I ran 9 crystals that contain sulfur through SIESTA at the LDA level. The table gives their maximum zone-centre phonon frequency without LO shift, longitudinal speed of sound and density.

| crystal | structure | max. phonon at Γ, no LO shift (cm⁻¹) | longitudinal speed of sound (km/s) | density (g/cm³) |
|---|---|---|---|---|
| Ge2SeS | R-3m | 208 | 5.238 | 5.211 |
| SrGeS3 | cubic perovskite | 303 | 5.362 | 3.963 |
| Hg6TeS5 | P31m | 309 | 3.234 | 7.880 |
| SnS2 | Fd-3m | 322 | 4.298 | 4.490 |
| LiAuS2 | Pnnm | 334 | 3.417 | 6.184 |
| MgHgS2 | P3m1 | 340 | 4.011 | 5.153 |
| MgS | zinc blende | 349 | 6.264 | 2.091 |
| Zn5Hg2TeS6 | R3m | 356 | 4.224 | 5.717 |
| TaAu3S4 | P-43m | 377 | 2.979 | 7.561 |

Crystals with a higher density mostly have a lower longitudinal speed of sound. It's a tendency, not a rule. SnS2 and Ge2SeS are a counterexample. With 5.211 g/cm³ against 4.490 g/cm³, Ge2SeS has the higher density. But its longitudinal speed of sound is higher: 5.238 km/s, against 4.298 km/s for SnS2. MgS has the highest longitudinal speed of sound, at 6.264 km/s. TaAu3S4 has the lowest, at 2.979 km/s. Measured volumes are usually a little larger than those from LDA. So the densities here are likely a little high.